The following table gives band gap, ionisation energy and electron affinity for 7 films that contain selenium. These are calculated values, obtained with PySCF 2.15.1 at the PBE level. The crystal structures were relaxed beforehand with PBEsol.

```
crystal           crystal structure    film  band gap (eV)  ionisation energy (eV)  electron affinity (eV)
HgCdSe2(11-20)                 P3m1   4.3 Å          1.960                   5.579                     3.6
CdSe(110)               zinc blende   8.6 Å          1.504                   5.632                     4.1
ZnCdHgSe3(11-20)               P3m1   6.3 Å          1.339                   5.541                     4.2
Bi2Se3(100)                    Pnma  17.5 Å          0.971                   5.345                     4.4
Ag2Se(010)                     Cmcm  15.5 Å          0.770                   5.125                     4.4
PbSe(110)                 rock salt  17.5 Å          0.694                   4.596                     3.9
RuSe2(001)                     Pa-3   5.9 Å          0.478                   4.772                     4.3
```

For band gap, the extremes are HgCdSe2(11-20) at 1.960 eV and RuSe2(001) at 0.478 eV, the former being the largest and the latter the smallest in the table. Crystals whose ionisation energy is higher mostly show a larger band gap as well. CdSe(110) and HgCdSe2(11-20) are an exception: the ionisation energy of CdSe(110) is higher (5.632 eV against 5.579 eV), but its band gap of 1.504 eV is smaller than that of HgCdSe2(11-20) (1.960 eV). HgCdSe2(11-20) and ZnCdHgSe3(11-20) are almost level on ionisation energy, at 5.579 eV and 5.541 eV, yet the band gap is 1.960 eV for the one and 1.339 eV for the other. For the 3 entries that contain cadmium, the mean band gap is 1.601 eV. The remaining entries have a mean of 0.728 eV.